Films with (11-20) faces: work function and surface energy

The table below lists the work function and surface energy of 7 films with (11-20) faces, calculated with r2SCAN+D3(BJ)-ATM in the unnamed code.

| crystal | crystal structure | film | work function (eV) | surface energy (J/m²) |
|---|---|---|---|---|
| BP(11-20) | R-3m | 4.8 Å | 5.566 | 2.350 |
| VGe2(11-20) | P6_222 | 8.7 Å | 4.324 | 1.564 |
| Zr2AuIrSn2(11-20) | R3m | 11.3 Å | 4.286 | 2.001 |
| Bi(11-20) | R-3m | 13.8 Å | 4.119 | 0.554 |
| Ti2CN(11-20) | R-3m | 4.5 Å | 3.845 | 3.883 |
| ThLuAl6(11-20) | P-6m2 | 15.7 Å | 3.789 | 1.560 |
| HfAl(11-20) | WC type | 10.7 Å | 3.266 | 1.630 |

Of all the crystals listed, BP(11-20) comes out with the largest work function (5.566 eV), while HfAl(11-20) has the smallest (3.266 eV). No clear link between the surface energy and the work function shows up in these results.